### Computed net spin moments per atom for a set of crystals that contain cobalt

We calculate the net spin moments per atom of 8 crystals that contain cobalt with LDA, using FLEUR, and collect the results in the table below. Before these calculations, another method, PBE, relaxed the structures. You do not need a calculation for the mean atomic mass, since the formula already gives it.

```
crystal     structure  net moment per atom (μB)  mean atomic mass (u)
CoO              R-3m                      0.00                    37
Fe5Co3Ni2        Cmmm                      1.95                    57
AlInFe2Co4       R-3m                      1.24                    61
MnCoNiPd         Pmmm                      1.36                    70
Co2AgSn         F-43m                      0.67                    86
Co2NiIr          P3m1                      1.00                    92
Ta4Co7Ge6       Im-3m                      0.14                    92
Co2PtRh          Cmmm                      1.06                   104
```

The net spin moment per atom is largest for Fe5Co3Ni2, at 1.95 μB, and smallest for CoO, at 0.00 μB. If you sort by mean atomic mass, the net spin moments per atom come out with no clear pattern. If you average the net spin moment per atom over the 3 crystals that contain nickel, you get 1.44 μB. For the remaining crystals you get 0.62 μB.